Net spin moment per atom and formation energy for crystals of 5 elements

For 10 crystals of 5 elements, GPAW calculations at the PBEsol level give the net spin moment per atom and formation energy shown below. Mean atomic masses are fixed by the formulas and need no calculation.

```
crystal               net moment per atom (μB)  mean atomic mass (u)  formation energy (eV/atom)
Mn2AlInCd2Cu2 (P4mm)                      0.72                 75.45                      0.0765
V2FeCoNi6Pd6 (I-42m)                      0.53                 75.46                     -0.0835
MnFePb4Te2Se4 (P3m1)                      0.73                125.89                     -0.2480
Tl2Fe2Ni2TeS3 (C2)                        0.41                 86.16                     -0.3186
MnAl5Co2NiPt (Pm)                         0.10                 56.15                     -0.5965
ZnCd2CuGe2O8 (Pm)                         0.07                 44.79                     -1.3003
MgZnCdCuO4 (Pm)                           0.12                 41.20                     -1.3205
CsRbMnHgF6 (F-43m)                        0.30                 58.79                     -2.3254
BaSrLaRuO6 (R3)                           0.30                 56.09                     -2.4180
BaSrZrRuO6 (F-43m)                        0.20                 51.32                     -2.6331
```

As mean atomic mass rises, net spin moment per atom mostly rises too. Against this tendency, the mean atomic mass of Tl2Fe2Ni2TeS3 exceeds that of Mn2AlInCd2Cu2 (86.16 u against 75.45 u), while its net spin moment per atom is smaller: 0.41 μB against 0.72 μB. The net spin moment per atom is largest for MnFePb4Te2Se4, at 0.73 μB, and smallest for ZnCd2CuGe2O8, at 0.07 μB.

Such calculations say nothing about whether every one of these crystals can be made, and some have been described only on paper.